**A comparison of bulk modulus, shear modulus and mean nearest-neighbour distance in crystals that contain oxygen**

Calculations with Buckingham in LAMMPS 22 Jul 2025 provided the bulk modulus, shear modulus and mean nearest-neighbour distance of 6 crystals that contain oxygen, which are presented in the following table.

| crystal | bulk modulus (GPa) | shear modulus (GPa) | mean nearest-neighbour distance (Å) |
|---|---|---|---|
| TiO2 (C2/m) | 184.1 | 52.6 | 1.8849 |
| TiO2 (I4_1/amd) | 176.4 | 58.6 | 1.9275 |
| TiO2 (fluorite) | 269.1 | 121.6 | 2.0812 |
| TiO2 (rutile) | 237.3 | 116.5 | 1.9271 |
| TiO2 (Fd-3m) | 80.7 | 10.7 | 1.8380 |
| TiO2 (P4_2/mnm) | 237.3 | 116.5 | 1.9271 |

The data suggest a general tendency: where the shear modulus is higher, the mean nearest-neighbour distance is usually larger too. An exception is TiO2 (rutile). Its shear modulus (116.5 GPa) is higher than that of TiO2 (I4_1/amd) (58.6 GPa), yet its mean nearest-neighbour distance, 1.9271 Å, is smaller than the 1.9275 Å of TiO2 (I4_1/amd). TiO2 (fluorite) shows the largest mean nearest-neighbour distance in the set, 2.0812 Å, while the smallest mean nearest-neighbour distance, 1.8380 Å, is found for TiO2 (Fd-3m).